Table of band gap, mean nearest-neighbour distance, density of states near the Fermi level and work function for films with (11-20) faces that contain aluminium

This section reports band gap, mean nearest-neighbour distance, density of states near the Fermi level and work function of 13 films with (11-20) faces that contain aluminium, computed with PBE in GPAW.

| crystal | crystal structure | film | band gap (eV) | mean nearest-neighbour distance (Å) | DOS within 0.2 eV of the Fermi level (states/eV per atom) | work function (eV) |
|---|---|---|---|---|---|---|
| Al3NiPt(11-20) | P3m1 | 8.3 Å | 0.00 | 2.472 | 0.35 | 4.678 |
| ScAl2P3(11-20) | P-6m2 | 5.4 Å | 0.00 | 2.439 | 0.36 | 4.553 |
| Al4CoRu(11-20) | R-3m | 8.1 Å | 0.00 | 2.433 | 0.63 | 4.423 |
| Al4CuRu(11-20) | R-3m | 4.1 Å | 0.00 | 2.463 | 0.77 | 4.326 |
| AlCu(11-20) | WC type | 7.0 Å | 0.00 | 2.508 | 0.31 | 4.158 |
| CaAlSi(11-20) | P-6m2 | 12.6 Å | 0.00 | 2.698 | 0.40 | 4.130 |
| Al(11-20) | hcp | 21.5 Å | 0.00 | 2.806 | 0.46 | 4.101 |
| TaAl(11-20) | WC type | 4.4 Å | 0.00 | 2.726 | 0.72 | 3.857 |
| Li6AlGa2In(11-20) | – | 9 Å, Al at the surface | 0.00 | 2.716 | 0.29 | 3.733 |
| SrAlGe(11-20) | P-6m2 | 8.7 Å | 0.00 | 2.793 | 0.52 | 3.732 |
| Sc2Al(11-20) | P6_3/mmc | 4.9 Å | 0.00 | 2.917 | 1.92 | 3.401 |
| TiAl(11-20) | WC type | 7.2 Å | 0.00 | 2.752 | 0.93 | 3.370 |
| Ba2Ca3Al5Si5(11-20) | – | 10 Å, Ba at the surface | 0.00 | 2.692 | 0.43 | 3.071 |

The mean nearest-neighbour distance ranges from 2.433 Å for Al4CoRu(11-20) to 2.917 Å for Sc2Al(11-20). The work function and the mean nearest-neighbour distance broadly move in opposite directions: a larger work function usually comes with a smaller mean nearest-neighbour distance. A counterexample is Al(11-20) against Ba2Ca3Al5Si5(11-20): its work function is larger (4.101 eV against 3.071 eV), but its mean nearest-neighbour distance of 2.806 Å is larger than the 2.692 Å of Ba2Ca3Al5Si5(11-20).